### Sheets that contain tin and their band gap and electron affinity

This table covers 7 sheets that contain tin. It gives their band gap and electron affinity, calculated with optB88-vdW. The program was VASP 6.6.1. The atomic positions and cells were relaxed with PBE+D3(BJ) before this step.

```
crystal	form	band gap (eV)	electron affinity (eV)
GeSnSe4	single layer	0.2	5.8
SnPbI6	single layer	0.7	5.6
SnO	2 layers	2.1	3.3
SnSeS	5 layers	0.7	5.6
PtSnS4	3 layers	0.9	5.4
PtSnSe4	single layer	0.8	4.9
HfSn2Se6	2 layers	0.2	5.8
```

In most cases a larger electron affinity goes with a smaller band gap. This is a tendency, not a law. Not every pair fits. For PtSnS4 the electron affinity is 5.4 eV and the band gap is 0.9 eV. For PtSnSe4 they are 4.9 eV and 0.8 eV. The band gap of PtSnS4 is larger, although its electron affinity is larger. For the 4 crystals that contain selenium, the band gap averages 0.5 eV. The remaining crystals average 1.2 eV.